## Films with (100) faces that contain oxygen, calculated electron affinity and surface energy

Calculations with PBE in VASP gave the electron affinity and surface energy shown here. The set covers 10 films with (100) faces that contain oxygen.

| crystal | crystal structure | film | electron affinity (eV) | surface energy (J/m²) |
|---|---|---|---|---|
| MgSiO3(100) | C2/m | 18.8 Å | 3.34 | 0.125 |
| NaAuO2(100) | C2/m | 8.9 Å | 4.60 | 0.201 |
| GaInO3(100) | C2/m | 19.4 Å | 5.10 | 0.400 |
| HfTiO4(100) | Pmma | 3.9 Å | 4.39 | 0.656 |
| Sr2PdO3(100) | Immm | 3.6 Å | 1.26 | 0.761 |
| WO3(100) | P4/ncc | 13.4 Å | 7.56 | 0.789 |
| MgZn3Cd2O6(100) | C2 | 5.1 Å | 4.22 | 0.825 |
| GeSnO4(100) | Cmmm | 16.3 Å | 7.28 | 0.976 |
| InHO2(100) | Pmn2_1 | 10.0 Å | 4.97 | 1.075 |
| Sr2HfSnO6(100) | I4/m | 11.5 Å | 3.36 | 1.115 |

The surface energy and the electron affinity show no clear relation in this table. The electron affinity spans from 1.26 eV for Sr2PdO3(100) to 7.56 eV for WO3(100).